## Results for crystals of space group Fm-3m that contain germanium: band gap and formation energy

For 10 crystals of space group Fm-3m that contain germanium I calculated the band gap and formation energy with r2SCAN, using the unnamed plane-wave code. The results are in the table. Unlike the other columns, the mean atomic mass came from the formula alone.

| crystal | mean atomic mass (u) | band gap (eV) | formation energy (eV/atom) |
|---|---|---|---|
| GaGe3 | 72 | 0.0 | 0.4868 |
| Cu7Ge | 65 | 0.0 | 0.0083 |
| LiOsGe2O6 | 44 | 0.0 | −0.8870 |
| ZrGe2SnO6 | 45 | 1.9 | −1.6293 |
| BaSrGe2O6 | 47 | 0.4 | −2.3605 |
| GeF3 | 32 | 4.3 | −2.3971 |
| Ba2SiGeO6 | 47 | 0.8 | −2.5221 |
| Sr2TiGeO6 | 39 | 3.2 | −2.9824 |
| Sr2ZrGeO6 | 44 | 4.8 | −3.0554 |
| Sr2HfGeO6 | 52 | 5.4 | −3.0802 |

With only one element replaced by the next one down its group, the band gap went up each time (Sr2TiGeO6 3.2 eV, Sr2ZrGeO6 4.8 eV, Sr2HfGeO6 5.4 eV). The formation energy and the band gap tended to move in opposite directions: where the formation energy was higher, the band gap was mostly smaller. This did not hold for ZrGe2SnO6 compared with BaSrGe2O6. With a higher formation energy of −1.6293 eV/atom against −2.3605 eV/atom, ZrGe2SnO6 still had a larger band gap, 1.9 eV against 0.4 eV. Taking only the 4 crystals that contain strontium, I got a mean band gap of 3.5 eV. The others gave a mean of 1.2 eV.